This table lists the volume per atom and effective hole mass of 12 crystals that contain indium. All values were calculated with PBE+D4 in VASP 6.6.1.

| crystal | structure | volume per atom (Å³) | hole mass (mₑ) |
|---|---|---|---|
| AlGaIn2S6 | P-6m2 | 20.724 | 0.91 |
| GaInSe3 | R3m | 25.284 | 0.69 |
| Ga3InS4 | P3m1 | 22.344 | 0.36 |
| AlIn2N3 | Cmc2_1 | 13.693 | 0.30 |
| GaInS2 | R3m | 23.511 | 0.29 |
| Ga3InSe2S2 | P3m1 | 23.943 | 0.27 |
| Ga3InSe4 | P3m1 | 25.402 | 0.18 |
| In2SeS | P-6m2 | 27.598 | 0.16 |
| Ga3InTe2Se2 | P3m1 | 28.223 | 0.14 |
| InP | zinc blende | 25.554 | 0.12 |
| AlInAs2 | P-4m2 | 25.417 | 0.12 |
| InAlSb2 | P-4m2 | 31.830 | 0.09 |

Start with the extremes. AlGaIn2S6 has the largest effective hole mass in the table, at 0.91 mₑ. InAlSb2 has the smallest, at 0.09 mₑ. Now compare volume per atom and effective hole mass. Crystals with a larger volume per atom mostly have a smaller effective hole mass. This is a tendency, not a strict rule. The trend does not hold for every pair. Compare GaInSe3 with AlIn2N3. The volume per atom of GaInSe3 is 25.284 Å³, that of AlIn2N3 is 13.693 Å³. But the effective hole mass of GaInSe3 is larger, at 0.69 mₑ against 0.30 mₑ.